The formation energy, lattice parameter a and density shown for these 12 crystals of space group Pm-3m that contain nitrogen come from SevenNet-l3i5 calculations run in SevenNet. The column of mean atomic mass is taken from the formula of each crystal.

| crystal | mean atomic mass (u) | formation energy (eV/atom) | a (Å) | density (g/cm³) |
|---|---|---|---|---|
| Ti3InN4 | 39.3 | -1.021 | 4.38 | 6.21 |
| Zr3InN4 | 55.6 | -1.128 | 4.65 | 7.35 |
| HfIn3N4 | 72.4 | -0.139 | 4.65 | 9.54 |
| Ga4N | 58.6 | 0.273 | 4.24 | 6.37 |
| ZrTi3N4 | 36.4 | -1.691 | 4.36 | 5.81 |
| Cr3InN4 | 40.9 | -0.022 | 4.33 | 6.68 |
| VFe3N | 46.5 | -0.183 | 3.70 | 7.60 |
| TiAl3N4 | 23.1 | -1.279 | 4.14 | 4.32 |
| Zr3NbN4 | 52.8 | -1.525 | 4.57 | 7.34 |
| Ho3YN4 | 80.0 | -1.767 | 4.89 | 9.09 |
| Hf3InN4 | 88.3 | -1.176 | 4.59 | 12.16 |
| Ho3ScN4 | 74.5 | -1.774 | 4.80 | 8.93 |

- The lattice parameter a and the mean atomic mass mostly rise together across the table.
- Ti3InN4 runs against this: its lattice parameter a is larger than that of Ga4N (4.38 Å against 4.24 Å), yet its mean atomic mass is lower (39.3 u against 58.6 u).
- The lattice parameter a ranges from 3.70 Å for VFe3N to 4.89 Å for Ho3YN4.